### Table of density, minimum optical phonon frequency, elastic constant C33 and bulk modulus for crystals that contain carbon

For 11 crystals that contain carbon, the density, minimum optical phonon frequency, elastic constant C33 and bulk modulus were calculated with SevenNet-l3i5, using SevenNet, and the results are collected in the table.

```
crystal,density (g/cm³),min. optical phonon at Γ (cm⁻¹),C33 (GPa),bulk modulus (GPa)
TaNb2C3 (I4/mmm),9.803,111,649.87,307
HfTa3NbC5 (I4mm),12.568,76,623.98,297
WMoC (I-4m2),12.769,92,234.15,236
Mo3SiC2 (P6_3/mmc),7.772,42,329.83,232
Si3Sn4C (P3m1),4.733,45,112.55,57
K2Ge2CS (P3m1),3.446,49,83.52,39
Al2CO (R3m),2.897,183,224.88,148
TaNbVC3 (I4mm),9.303,108,697.92,339
WMoC (R3m),12.648,122,380.57,240
V2C (CdI2 type),5.750,217,365.36,208
TiTaVC3 (P3m1),8.579,122,440.33,281
```

In most pairs of crystals, the one with the higher elastic constant C33 also has the higher bulk modulus. V2C and WMoC (I-4m2) go against this tendency: V2C has the higher elastic constant C33 (365.36 GPa against 234.15 GPa), yet its bulk modulus is lower, 208 GPa against 236 GPa.